Calculations with PET-MAD-S 1.6+D3(BJ) in UPET give the lattice parameter a and density for the 14 crystals with the zinc-blende structure in the table below. We include the mean atomic mass for reference. It comes from the chemical formula, not from the calculations.

| crystal | a (Å) | mean atomic mass (u) | density (g/cm³) |
|---|---|---|---|
| ScAs | 6.0358 | 59.9 | 3.62 |
| InSb | 6.5060 | 118.3 | 5.71 |
| GaSb | 6.1030 | 95.7 | 5.60 |
| HfC | 5.0089 | 95.3 | 10.07 |
| SiSn | 6.0018 | 73.4 | 4.51 |
| GaAs | 5.6420 | 72.3 | 5.35 |
| BAs | 4.7633 | 42.9 | 5.27 |
| CdS | 5.8460 | 72.2 | 4.80 |
| AlSb | 6.1524 | 74.4 | 4.24 |
| BP | 4.5215 | 20.9 | 3.00 |
| ZnS | 5.3617 | 48.7 | 4.20 |
| CuCl | 5.3151 | 49.5 | 4.38 |
| BeS | 4.8431 | 20.5 | 2.40 |
| TiC | 4.6967 | 29.9 | 3.84 |

Crystals with a higher mean atomic mass mostly have a larger lattice parameter a as well. HfC and ScAs go against this. Although HfC has the higher mean atomic mass of the two (95.3 u and 59.9 u), its lattice parameter a of 5.0089 Å is smaller than the 6.0358 Å of ScAs. The 3 crystals that contain antimony have a mean lattice parameter a of 6.2538 Å, the others one of 5.2760 Å.